I ran PBEsol calculations in Quantum ESPRESSO for 11 crystals with the Heusler structure and collected their linear thermal expansion coefficient at 300 K, Grüneisen parameter and minimum optical phonon frequency in the table below.

\begin{tabular}{lrrr}
\hline
crystal & linear thermal expansion at 300 K (×10⁻⁶/K) & Grüneisen parameter at 300 K & min. optical phonon at Γ (cm⁻¹) \\
\hline
LiIn2Pd & 19.19 & 2.1 & 124 \\
LiGa2Pd & 18.51 & 2.0 & 149 \\
YInPd2 & 15.20 & 2.5 & 82 \\
TiAlAu2 & 13.61 & 2.6 & 83 \\
LiAl2Pd & 13.34 & 1.7 & 199 \\
ZrInAu2 & 12.50 & 2.5 & 86 \\
LiNi2Si & 11.80 & 1.7 & 203 \\
HfInCu2 & 11.63 & 1.9 & 139 \\
HfAlCu2 & 10.84 & 1.8 & 142 \\
Ga2IrRu & 9.35 & 2.3 & 143 \\
NbWMo2 & 4.75 & 1.6 & 189 \\
\hline
\end{tabular}

Of all entries, LiNi2Si comes out with the highest minimum optical phonon frequency (203 cm⁻¹). The lowest minimum optical phonon frequency is that of YInPd2, at 82 cm⁻¹. Sorting by Grüneisen parameter roughly reverses the order by minimum optical phonon frequency, since larger Grüneisen parameters tend to come with lower minimum optical phonon frequencies. An exception is LiGa2Pd: its Grüneisen parameter is larger than that of HfAlCu2 (2.0 against 1.8), yet its minimum optical phonon frequency is higher (149 cm⁻¹ against 142 cm⁻¹). Among the entries, 4 crystals contain indium. Their mean minimum optical phonon frequency is 108 cm⁻¹, while the others average 158 cm⁻¹.